## Crystals of space group Pm that contain antimony: mean nearest-neighbour distance and density

Using VASP 6.6.1 with PBEsol, we computed the mean nearest-neighbour distance and density of 21 crystals of space group Pm that contain antimony. The table gives the values. These calculations said nothing about whether each crystal can be made. Some are known only on paper.

```
crystal        mean nearest-neighbour distance (Å)  density (g/cm³)
Al2Ga2SbP3                                  2.3966            3.820
AlGa3Sb3P                                   2.5101            4.958
In6Sb5As                                    2.7598            5.665
TaSbO5                                      1.9236            6.586
Ga6SbAsP4                                   2.3798            4.699
AlGa3Sb2As2                                 2.4980            5.112
Sb4P3I3                                     2.7565            5.529
Ga6Sb5As                                    2.5806            5.536
In6Sb3As2P                                  2.6575            5.543
Al10Sb5As2P3                                2.4760            3.711
Al2GaIn5Sb5P3                               2.5661            5.040
In3AgSbAsSe2                                2.6421            5.709
AlGaIn2Sb4                                  2.6934            5.337
Al2GaInSb3As                                2.5863            4.890
AlGa2Sb3                                    2.6505            5.106
AlGa3SbPN2                                  2.0672            5.051
VMnSb2Br2                                   2.5133            5.947
ReMoSbS2                                    2.4195            8.518
Al2GaInSbAsP2                               2.4500            4.258
NbBiSb2O10                                  1.9506            5.907
AlGaIn4Sb6                                  2.7302            5.448
```

We found no clear connection between the mean nearest-neighbour distance and the density of these crystals. Taking only the 11 crystals that contain aluminium gave a mean density of 4.794 g/cm³. The other crystals averaged 5.964 g/cm³.

With almost equal mean nearest-neighbour distances (2.4195 Å and 2.4500 Å), ReMoSbS2 and Al2GaInSbAsP2 still came out with clearly different densities, 8.518 g/cm³ and 4.258 g/cm³. ReMoSbS2 came out with the highest density, 8.518 g/cm³, while Al10Sb5As2P3 had the lowest density, 3.711 g/cm³.